The following table reports the lattice parameter a and maximum zone-centre phonon frequency without LO shift of 9 crystals with the cubic perovskite structure that contain bromine. All values were computed at the PBEsol level with Quantum ESPRESSO 7.5.

| crystal | a (Å) | max. phonon at Γ, no LO shift (cm⁻¹) |
|---|---|---|
| RbCaBr3 | 5.62 | 213.9 |
| CsCdBr3 | 5.48 | 155.3 |
| CsHgBr3 | 5.54 | 150.0 |
| RbCdBr3 | 5.46 | 162.7 |
| RbPbBr3 | 5.85 | 105.9 |
| RbGeBr3 | 5.43 | 81.9 |
| CsCaBr3 | 5.64 | 207.9 |
| TlPbBr3 | 5.82 | 112.6 |
| CsPbBr3 | 5.88 | 92.4 |

In the present data, the maximum zone-centre phonon frequency without LO shift gives no reliable indication of the lattice parameter a. Among the crystals considered, RbCaBr3 has the highest maximum zone-centre phonon frequency without LO shift (213.9 cm⁻¹) and RbGeBr3 the lowest (81.9 cm⁻¹). The 3 crystals that contain lead have a mean maximum zone-centre phonon frequency without LO shift of 103.6 cm⁻¹, compared with 161.9 cm⁻¹ for the remainder.